# Computed values for crystals of space group Imm2 that contain phosphorus: lattice parameter b, lattice parameter c, density and minimum direct gap

For 8 crystals of space group Imm2 that contain phosphorus, we collect here the lattice parameter b, lattice parameter c, density and minimum direct gap as calculated with r2SCAN+D3(BJ) using GPAW.

```
crystal   b (Å)  c (Å)  density (g/cm³)  minimum direct gap (eV)
Ga2BAs2P  11.22   5.35              5.0                    0.900
Ga3As2P   11.85   5.58              5.0                    1.477
In3AsP2   12.60   5.94              5.1                    0.754
Al3AsP2   11.72   5.52              2.9                    1.923
In3As2P   12.74   6.00              5.4                    0.464
AlB3P4    14.59   5.98              2.1                    1.163
Al3As2P   11.86   5.59              3.3                    1.938
Ga3AsP2   11.71   5.52              4.6                    1.906
```

Looking down the table, the crystals with a larger lattice parameter c mostly show a larger lattice parameter b as well. Still, there are departures from the trend, such as In3As2P and AlB3P4. Here In3As2P has the larger lattice parameter c, at 6.00 Å against 5.98 Å, while its lattice parameter b is smaller, at 12.74 Å against 14.59 Å. The mean lattice parameter c is 5.48 Å among the 3 crystals that contain gallium and 5.81 Å among the rest. The lattice parameter c spans from 5.35 Å for Ga2BAs2P up to 6.00 Å for In3As2P. When a single element is replaced by the next heavier member of its group, the lattice parameter c does not change in one direction (Al3As2P 5.59 Å, Ga3As2P 5.58 Å, In3As2P 6.00 Å).